GPAW 26.7.0 was used with LDA to calculate the extinction coefficient at 193 nm, volume per atom and refractive index at 589 nm of the 10 crystals of two elements tabulated below.

| crystal | extinction coefficient at 193 nm | volume per atom (Å³) | refractive index at 589 nm |
|---|---|---|---|
| TaAg (CsCl type) | 2.3 | 16.778 | 2.244 |
| HgS (P6_3/mmc) | 1.8 | 23.940 | 2.957 |
| SnTe (rock salt) | 2.0 | 30.018 | 3.129 |
| HgSe (P6_3/mmc) | 1.7 | 26.855 | 3.375 |
| RuSi2 (P4/mmm) | 2.9 | 13.980 | 3.617 |
| SiSe2 (CdI2 type) | 2.8 | 20.544 | 3.691 |
| Y2Se3 (P-3m1) | 2.3 | 24.925 | 3.766 |
| HgTe (P6_3/mmc) | 1.7 | 32.235 | 4.086 |
| TaP (I4_1md) | 2.6 | 15.187 | 4.108 |
| MoSe2 (P6_3/mmc) | 2.1 | 19.342 | 4.894 |

Splitting the table, the 3 crystals that contain mercury average 1.7 in extinction coefficient at 193 nm, and the remainder 2.4. There is a broad tendency for a higher extinction coefficient at 193 nm to go with a smaller volume per atom. The trend does not hold for SiSe2 and TaAg. Although SiSe2 has the higher extinction coefficient at 193 nm of the two (2.8 versus 2.3), its volume per atom of 20.544 Å³ is larger than that of TaAg (16.778 Å³).